Using SevenNet and SevenNet-l3i5, we obtained the maximum zone-centre phonon frequency without LO shift, density, mean nearest-neighbour distance and minimum optical phonon frequency of 12 crystals that contain barium, listed in the table that follows.

```json
[
  {"crystal": "Ba2HfReO6", "structure": "P4/mmm", "max. phonon at Γ, no LO shift (cm⁻¹)": 582.0, "density (g/cm³)": 8.6, "mean nearest-neighbour distance (Å)": 2.23, "min. optical phonon at Γ (cm⁻¹)": 84.0},
  {"crystal": "BaLaPd4As4", "structure": "C2/m", "max. phonon at Γ, no LO shift (cm⁻¹)": 197.3, "density (g/cm³)": 7.9, "mean nearest-neighbour distance (Å)": 2.67, "min. optical phonon at Γ (cm⁻¹)": 19.7},
  {"crystal": "Ba3TaPb2O9", "structure": "P4/mmm", "max. phonon at Γ, no LO shift (cm⁻¹)": 689.9, "density (g/cm³)": 7.9, "mean nearest-neighbour distance (Å)": 2.28, "min. optical phonon at Γ (cm⁻¹)": -224.4},
  {"crystal": "Ba2HfVO6", "structure": "P4/mmm", "max. phonon at Γ, no LO shift (cm⁻¹)": 673.2, "density (g/cm³)": 7.1, "mean nearest-neighbour distance (Å)": 2.18, "min. optical phonon at Γ (cm⁻¹)": -174.8},
  {"crystal": "Ba2NbBiO6", "structure": "P4/mmm", "max. phonon at Γ, no LO shift (cm⁻¹)": 634.8, "density (g/cm³)": 6.8, "mean nearest-neighbour distance (Å)": 2.28, "min. optical phonon at Γ (cm⁻¹)": -196.7},
  {"crystal": "Ba2LaAg3O6", "structure": "P4/mmm", "max. phonon at Γ, no LO shift (cm⁻¹)": 614.4, "density (g/cm³)": 6.3, "mean nearest-neighbour distance (Å)": 2.27, "min. optical phonon at Γ (cm⁻¹)": -100.7},
  {"crystal": "Ba2YAg3O6", "structure": "P4/mmm", "max. phonon at Γ, no LO shift (cm⁻¹)": 659.6, "density (g/cm³)": 6.1, "mean nearest-neighbour distance (Å)": 2.25, "min. optical phonon at Γ (cm⁻¹)": -82.3},
  {"crystal": "BaCaSn2O6", "structure": "Pmm2", "max. phonon at Γ, no LO shift (cm⁻¹)": 714.9, "density (g/cm³)": 6.0, "mean nearest-neighbour distance (Å)": 2.18, "min. optical phonon at Γ (cm⁻¹)": -124.2},
  {"crystal": "BaLiScTeO6", "structure": "F-43m", "max. phonon at Γ, no LO shift (cm⁻¹)": 717.1, "density (g/cm³)": 5.4, "mean nearest-neighbour distance (Å)": 2.12, "min. optical phonon at Γ (cm⁻¹)": -304.1},
  {"crystal": "BaSc2ZrO6", "structure": "I-42m", "max. phonon at Γ, no LO shift (cm⁻¹)": 697.9, "density (g/cm³)": 5.2, "mean nearest-neighbour distance (Å)": 2.16, "min. optical phonon at Γ (cm⁻¹)": -233.7},
  {"crystal": "BaSrIN", "structure": "R3m", "max. phonon at Γ, no LO shift (cm⁻¹)": 307.2, "density (g/cm³)": 5.0, "mean nearest-neighbour distance (Å)": 2.93, "min. optical phonon at Γ (cm⁻¹)": 48.8},
  {"crystal": "BaTiS3", "structure": "P3m1", "max. phonon at Γ, no LO shift (cm⁻¹)": 356.6, "density (g/cm³)": 3.9, "mean nearest-neighbour distance (Å)": 2.62, "min. optical phonon at Γ (cm⁻¹)": 78.5}
]
```

The maximum zone-centre phonon frequency without LO shift and the density vary largely independently of each other across the table. Although their maximum zone-centre phonon frequency without LO shift is nearly identical, 689.9 cm⁻¹ for Ba3TaPb2O9 and 697.9 cm⁻¹ for BaSc2ZrO6, the two differ clearly in density, with 7.9 g/cm³ and 5.2 g/cm³. The density ranges from 3.9 g/cm³ for BaTiS3 to 8.6 g/cm³ for Ba2HfReO6.

The phonon frequencies in the table follow the usual convention, with imaginary frequencies given a negative sign. A structure with such a frequency is not stable in this form. The calculations do not establish that every crystal in this set can be made. Some exist only on paper.